# Electron affinity and band gap of films with (110) faces

The following table gives calculated electron affinity and band gap for 6 films with (110) faces. The calculations used BLYP and were carried out with VASP. All calculations start from structures previously relaxed with PBE.

| crystal | crystal structure | film | electron affinity (eV) | band gap (eV) |
|---|---|---|---|---|
| ScBN2(110) | C2/m | 7.8 Å | 2.26 | 1.88 |
| In2Ge2O7(110) | C2/m | 15.9 Å | 5.80 | 1.46 |
| AlAs(110) | zinc blende | 12.2 Å | 3.90 | 1.22 |
| InSb(110) | zinc blende | 4.7 Å | 3.58 | 0.96 |
| HfPtSe2S2(110) | Imm2 | 15.8 Å | 5.09 | 0.27 |
| YScN2(110) | P4/mmm | 16.5 Å | 2.85 | 0.16 |

In2Ge2O7(110) shows the largest electron affinity in the set, 5.80 eV, while ScBN2(110) shows the smallest, 2.26 eV. The values of the band gap and of the electron affinity appear unrelated across these crystals.